# Values of density and maximum zone-centre phonon frequency without LO shift in a set of crystals that contain carbon

For 10 crystals that contain carbon, the density and maximum zone-centre phonon frequency without LO shift were calculated with PBEsol using the unnamed code, and the results are collected below. The listed mean atomic mass derives from composition alone, not from the calculations.

```
crystal    structure  density (g/cm³)  mean atomic mass (u)  max. phonon at Γ, no LO shift (cm⁻¹)
Ge9Sn4C3        P3m1              5.8                    73                                 609.5
Mo2SiC         P-6m2              7.8                    58                                 609.4
MgNi3C         Pm-3m              6.6                    42                                 598.5
WC         rock salt             15.9                    98                                 422.3
Li2GeC      P6_3/mmc              3.3                    25                                 603.1
ScInC3N6         R3c              3.1                    25                                2230.1
Ti2SiC        Pmc2_1              4.9                    34                                 519.2
Ti6ZnAlC2     P4/mmm              4.8                    40                                 719.6
Ti3NbCN3        P4mm              6.2                    36                                 674.5
WMoC        P2_12_12             13.2                    97                                 746.7
```

The highest density in the table belongs to WC (15.9 g/cm³), the lowest density to ScInC3N6 (3.1 g/cm³). The mean atomic mass is usually higher where the density is higher.

Compared with Ge9Sn4C3, MgNi3C has a higher density (6.6 g/cm³ versus 5.8 g/cm³) and yet a lower mean atomic mass (42 u versus 73 u). The atoms in Ge9Sn4C3 take up more room than those in MgNi3C, at 20.952 Å³ per atom against 10.734 Å³. That is why Ge9Sn4C3 is the less dense crystal despite its heavier atoms.

These results do not establish that every crystal listed can be made. Some exist only as computed structures.